Table of mean nearest-neighbour distance and surface energy for films with (100) faces

This entry covers 10 films with (100) faces. Their mean nearest-neighbour distance and surface energy were calculated with MACE-MPA-0, using MACE.

| crystal | crystal structure | film | mean nearest-neighbour distance (Å) | surface energy (J/m²) |
|---|---|---|---|---|
| ZnHgSe2(100) | Pna2_1 | 14.3 Å | 2.5112 | 0.18 |
| CuBiTeO(100) | P4/nmm | 4.1 Å | 2.3014 | 0.21 |
| CsErSe4(100) | P4/nbm | 6.1 Å | 2.7142 | 0.40 |
| Zn3SO2(100) | Imm2 | 7.0 Å | 1.9893 | 0.52 |
| FePdAs2Se2(100) | P2_1 | 17.5 Å | 2.3940 | 0.66 |
| MgCu2O3(100) | Pmmn | 6.0 Å | 1.8969 | 0.85 |
| HfSnO4(100) | Cmmm | 3.4 Å | 2.0494 | 1.33 |
| GdFe2Ge2(100) | I4/mmm | 6.0 Å | 2.4768 | 1.50 |
| Fe2Ni5(100) | C2/m | 10.0 Å | 2.4277 | 2.41 |
| NbWMo(100) | Fmm2 | 6.4 Å | 2.6282 | 3.18 |

Knowing the mean nearest-neighbour distance of a crystal in this table says little about its surface energy. CsErSe4(100) has the largest mean nearest-neighbour distance in the table, at 2.7142 Å. MgCu2O3(100) has the smallest, at 1.8969 Å.